**Crystals of space group P3m1 that contain arsenic and their volume per atom and density**

Here you find calculated volume per atom and density for 17 crystals of space group P3m1 that contain arsenic. The method is PET-OMAD-S+D3(BJ), and the program is UPET. The mean atomic mass does not come from the calculations. You can get it from the formula alone.

\begin{tabular}{lrrr}
\hline
crystal & volume per atom (Å³) & density (g/cm³) & mean atomic mass (u) \\
\hline
NaAsTeSe & 31.6 & 4.00 & 76 \\
In2SbAs & 30.3 & 5.84 & 107 \\
Al2Sb4As3P3 & 26.7 & 4.45 & 72 \\
GaIn3As4 & 26.0 & 5.69 & 89 \\
In2AsP & 26.0 & 5.36 & 84 \\
GaInAs2 & 24.7 & 5.63 & 84 \\
ScGaAs2 & 24.3 & 4.51 & 66 \\
AlIn2AsP2 & 23.8 & 4.57 & 66 \\
GaInAsP & 23.4 & 5.16 & 73 \\
Al5InAs6 & 23.0 & 4.20 & 58 \\
GaAlAs2 & 22.1 & 4.62 & 62 \\
AlGa2As2P & 21.3 & 4.52 & 58 \\
Al2AsP & 21.1 & 3.15 & 40 \\
Ga2AsP & 20.7 & 4.91 & 61 \\
Ga2BSbAs2 & 20.4 & 5.72 & 70 \\
Al2BAs3 & 19.3 & 4.15 & 48 \\
Al3AsPN & 17.1 & 3.25 & 33 \\
\hline
\end{tabular}

- Crystals with a higher mean atomic mass tend to have a larger volume per atom as well.
- The trend is not strict. For Ga2BSbAs2 the mean atomic mass is 70 u, for Al5InAs6 it is 58 u. So Ga2BSbAs2 has the higher mean atomic mass. But the volume per atom of Ga2BSbAs2 (20.4 Å³) is smaller than that of Al5InAs6 (23.0 Å³).
- Going down a group gives this series: Al2AsP 21.1 Å³, Ga2AsP 20.7 Å³, In2AsP 26.0 Å³. The volume per atom shows no steady rise or fall.
- NaAsTeSe has the largest volume per atom in the table, with 31.6 Å³. Al3AsPN has the smallest volume per atom, with 17.1 Å³.